# Crystals of three elements: volume per atom, density and density of states at the Fermi level

For 13 crystals of three elements, the volume per atom, density and density of states at the Fermi level were calculated in VASP with r2SCAN. The results are tabulated here.

```json
[
  {"crystal": "CoNiSi (half-Heusler)", "volume per atom (Å³)": 12.7, "density (g/cm³)": 6.346, "DOS at the Fermi level (states/eV per atom)": 1.420},
  {"crystal": "NiIrSi (half-Heusler)", "volume per atom (Å³)": 13.9, "density (g/cm³)": 11.101, "DOS at the Fermi level (states/eV per atom)": 0.749},
  {"crystal": "ScBSb2 (P3m1)", "volume per atom (Å³)": 23.1, "density (g/cm³)": 5.370, "DOS at the Fermi level (states/eV per atom)": 0.699},
  {"crystal": "ScBAs2 (P3m1)", "volume per atom (Å³)": 18.3, "density (g/cm³)": 4.669, "DOS at the Fermi level (states/eV per atom)": 0.572},
  {"crystal": "TaWC2 (P3m1)", "volume per atom (Å³)": 13.3, "density (g/cm³)": 12.091, "DOS at the Fermi level (states/eV per atom)": 0.559},
  {"crystal": "NiPdSi (half-Heusler)", "volume per atom (Å³)": 14.3, "density (g/cm³)": 7.503, "DOS at the Fermi level (states/eV per atom)": 0.550},
  {"crystal": "ScBP2 (P3m1)", "volume per atom (Å³)": 16.1, "density (g/cm³)": 3.036, "DOS at the Fermi level (states/eV per atom)": 0.545},
  {"crystal": "VWC2 (P-6m2)", "volume per atom (Å³)": 11.4, "density (g/cm³)": 9.459, "DOS at the Fermi level (states/eV per atom)": 0.511},
  {"crystal": "WMoC2 (P3m1)", "volume per atom (Å³)": 12.5, "density (g/cm³)": 10.071, "DOS at the Fermi level (states/eV per atom)": 0.278},
  {"crystal": "GePb2C (P-4m2)", "volume per atom (Å³)": 25.3, "density (g/cm³)": 8.188, "DOS at the Fermi level (states/eV per atom)": 0.265},
  {"crystal": "Si2GeC (P-4m2)", "volume per atom (Å³)": 15.2, "density (g/cm³)": 3.858, "DOS at the Fermi level (states/eV per atom)": 0.097},
  {"crystal": "GeSn2C (P-4m2)", "volume per atom (Å³)": 21.9, "density (g/cm³)": 6.098, "DOS at the Fermi level (states/eV per atom)": 0.093},
  {"crystal": "YInN2 (P4/mmm)", "volume per atom (Å³)": 13.8, "density (g/cm³)": 6.981, "DOS at the Fermi level (states/eV per atom)": 0.006}
]
```

The highest density of states at the Fermi level belongs to CoNiSi, at 1.420 states/eV per atom. The lowest density of states at the Fermi level belongs to YInN2, at 0.006 states/eV per atom. In this set, the density is no guide to the density of states at the Fermi level. The 3 crystals that contain nickel have a mean density of states at the Fermi level of 0.906 states/eV per atom, the others one of 0.362 states/eV per atom.